Calculated band gaps for crystals that contain zinc

This table holds the band gaps of 10 crystals that contain zinc. The numbers come from HSE06 calculations run in VASP. Before these calculations, the structures were relaxed with a different method, r2SCAN. The mean atomic mass does not come from the calculations. You can get it from the formula alone.

```
crystal       structure  band gap (eV)  mean atomic mass (u)
ZnPb3S4           Pm-3m          0.000                 101.9
Zn3Sn2O5           Imm2          2.380                  51.4
Mg2ZnCdO4            Pm          2.708                  36.3
ZnCd3O4            Cmmm          0.886                  58.3
TiZnCu2Se2S2       Fmm2          1.372                  57.8
ZnPb2Te2Se         P3m1          0.953                 135.7
TiZnO3              R-3          4.756                  32.2
BaZn2AsP           P4mm          0.573                  74.8
ZnBePb2As4           P1          0.000                  98.6
ZnIn4CdO8         F-43m          2.660                  54.6
```

Of the crystals listed, 5 contain oxygen. Their band gap averages 2.678 eV, against 0.580 eV for the others. Crystals with a higher mean atomic mass tend to have a smaller band gap. Take ZnPb2Te2Se and BaZn2AsP. The mean atomic mass of ZnPb2Te2Se is higher (135.7 u vs. 74.8 u), but its band gap is larger (0.953 eV vs. 0.573 eV). This goes against the trend.